# Ionisation energy, electron affinity and minimum direct gap across sheets that contain gallium

For 9 sheets that contain gallium, we calculated the ionisation energy, electron affinity and minimum direct gap. The calculations used PBEsol+D3(BJ) and were carried out in GPAW. Before these calculations, the structures had already been relaxed with PBE+D3(BJ).

| crystal | form | ionisation energy (eV) | electron affinity (eV) | minimum direct gap (eV) |
|---|---|---|---|---|
| GaTeCl | 3 layers | 6.3 | 4.1 | 2.19 |
| GaIn3Se3S | single layer | 6.1 | 4.5 | 1.71 |
| Ga2SeS | 4 layers | 5.5 | 4.1 | 1.38 |
| GaSe | 2 layers | 5.3 | 3.8 | 1.49 |
| Ga4TeSe3 | 2 layers | 5.2 | 4.1 | 1.26 |
| GaInSe2 | 4 layers | 5.1 | 4.5 | 0.69 |
| Ga3Te2Se | 2 layers | 5.1 | 3.8 | 1.34 |
| GaCuBr4 | 3 layers | 4.9 | 4.7 | 0.21 |
| GaTe | 2 layers | 4.7 | 3.9 | 1.28 |

The minimum direct gap spans a range from 0.21 eV for GaCuBr4 to 2.19 eV for GaTeCl. In most cases, the crystals with the higher ionisation energy also show the larger minimum direct gap. The tendency does not hold for GaInSe2 and GaTe. Of the two, GaInSe2 has the higher ionisation energy, at 5.1 eV compared with 4.7 eV. But its minimum direct gap of 0.69 eV is smaller than the 1.28 eV of GaTe.